### Work function and density of states near the Fermi level of films that contain niobium

Listed below are work function and density of states near the Fermi level of 6 films that contain niobium. Every value was calculated with BLYP using SIESTA 5.4.2. All structures come from an earlier relaxation with PBE, a different method.

| crystal | crystal structure | film | work function (eV) | DOS within 0.2 eV of the Fermi level (states/eV per atom) |
|---|---|---|---|---|
| NbN(10-10) | NiAs type | 7.7 Å | 2.76 | 0.46 |
| NbWCN(11-20) | P3m1 | 8.8 Å | 3.68 | 0.52 |
| NbVC2(10-10) | R-3m | 3.5 Å | 3.47 | 0.59 |
| HfNbO4(001) | P2_1/c | 8.0 Å | 3.17 | 0.63 |
| Nb2CS(010) | Imm2 | 7.9 Å | 3.76 | 0.69 |
| NbW(010) | Cmmm | 11.4 Å | 3.75 | 0.84 |

Of the crystals in the table, Nb2CS(010) has the largest work function, 3.76 eV, and NbN(10-10) the smallest work function, 2.76 eV. As a rule, a larger work function goes with a higher density of states near the Fermi level in this table. Against the trend, the density of states near the Fermi level of NbWCN(11-20) (0.52 states/eV per atom) is lower than that of HfNbO4(001) (0.63 states/eV per atom), even though the work function of NbWCN(11-20) is larger, 3.68 eV against 3.17 eV.